Table of degree of spin polarisation near the Fermi level, maximum atomic spin moment and density of states near the Fermi level for crystals of three elements

Using VASP with r2SCAN+rVV10, degree of spin polarisation near the Fermi level, maximum atomic spin moment and density of states near the Fermi level were calculated for 9 crystals of three elements. The table gives the results. Relaxation of the structures was done separately, with PBE, before the runs listed here.

\begin{tabular}{lrrrr}
\hline
crystal & structure & degree of spin polarisation (\%) & max. spin moment of an atom (μB) & DOS within 0.2 eV of the Fermi level (states/eV per atom) \\
\hline
MnZnO2 & I4\_1/amd & 84 & 4.53 & 0.04 \\
SrRuO3 & cubic perovskite & 58 & 1.64 & 0.24 \\
FeBC & P6\_3mc & 48 & 2.90 & 0.17 \\
LiNi3C & Pm-3m & 47 & 0.28 & 0.60 \\
Ni2PdPt & P2/m & 47 & 1.02 & 0.63 \\
Fe3NiB4 & Cm & 40 & 1.74 & 0.51 \\
LuFe2B2 & I4/mmm & 22 & 1.87 & 0.31 \\
CaNi3C & Pm-3m & 14 & 0.58 & 0.47 \\
MnAlNi & P6\_3/mmc & 7 & 3.65 & 0.43 \\
\hline
\end{tabular}

Between LiNi3C (0.28 μB) and MnZnO2 (4.53 μB) lies the whole spread of maximum atomic spin moment in this table. Broadly, where the density of states near the Fermi level is higher, the maximum atomic spin moment is smaller. Not every pair fits. MnAlNi has 0.43 states/eV per atom for the density of states near the Fermi level and SrRuO3 has 0.24 states/eV per atom, but the maximum atomic spin moment of MnAlNi (3.65 μB) is larger than that of SrRuO3 (1.64 μB). Splitting the table, the 5 crystals that contain nickel give a mean maximum atomic spin moment of 1.45 μB, and the remaining ones 2.73 μB.